Densities of crystals that contain boron

Below are densities of 13 crystals that contain boron. We calculated them with the unnamed plane-wave code at the PBEsol level. The mean atomic mass is not a calculated result. It follows from the formula.

<table>
<tr><th>crystal</th><th>structure</th><th>mean atomic mass (u)</th><th>density (g/cm³)</th></tr>
<tr><td>Mg2CoIr5B2</td><td>P4/mbm</td><td>109.03</td><td>14.41</td></tr>
<tr><td>VWB4</td><td>Pmmm</td><td>46.34</td><td>9.38</td></tr>
<tr><td>TlCu2BSe4</td><td>I-4</td><td>82.27</td><td>6.64</td></tr>
<tr><td>In2BSb3</td><td>Imm2</td><td>100.95</td><td>5.98</td></tr>
<tr><td>Ga4B3Sb7</td><td>R3m</td><td>83.12</td><td>5.82</td></tr>
<tr><td>In4BSb3As2</td><td>R3m</td><td>98.52</td><td>5.72</td></tr>
<tr><td>GaBAsN</td><td>P3m1</td><td>42.37</td><td>5.55</td></tr>
<tr><td>Al2InB3SbAs5</td><td>Cm</td><td>58.13</td><td>4.94</td></tr>
<tr><td>YB2C2</td><td>P4/mbm</td><td>26.91</td><td>4.48</td></tr>
<tr><td>Ba3B2As4</td><td>P2_12_12_1</td><td>81.48</td><td>4.48</td></tr>
<tr><td>ScAlInBP4</td><td>Cm</td><td>40.18</td><td>3.69</td></tr>
<tr><td>ScB2N3</td><td>P3m1</td><td>18.10</td><td>3.65</td></tr>
<tr><td>AlB3P4</td><td>P-43m</td><td>22.91</td><td>2.78</td></tr>
</table>

The highest density in the table belongs to Mg2CoIr5B2, at 14.41 g/cm³. The lowest belongs to AlB3P4, at 2.78 g/cm³. In this table, mean atomic mass and density tend to rise together. An example against the trend: In4BSb3As2 has a mean atomic mass of 98.52 u, VWB4 one of 46.34 u. The density of In4BSb3As2 is 5.72 g/cm³, which is lower than 9.38 g/cm³ for VWB4. VWB4 has the lighter atoms of the two. It is still the denser one. The atoms of In4BSb3As2 each occupy 28.6 Å³, compared with 8.2 Å³ for VWB4. The extra room per atom is the whole reason In4BSb3As2 is less dense. The comparison of Ba3B2As4 with GaBAsN gives one more exception. Here Ba3B2As4 has the higher mean atomic mass of the two, at 81.48 u compared with 42.37 u. But Ba3B2As4 has a lower density, at 4.48 g/cm³ compared with 5.55 g/cm³ for GaBAsN. The atoms of Ba3B2As4 are heavier than those of GaBAsN. Even so, Ba3B2As4 is less dense. Each atom of Ba3B2As4 takes up 30.2 Å³, while each atom of GaBAsN takes up 12.7 Å³. The larger volume per atom fully accounts for the lower density. 3 crystals in the table contain aluminium. Their mean density is 3.80 g/cm³, compared with 6.61 g/cm³ for the remaining ones.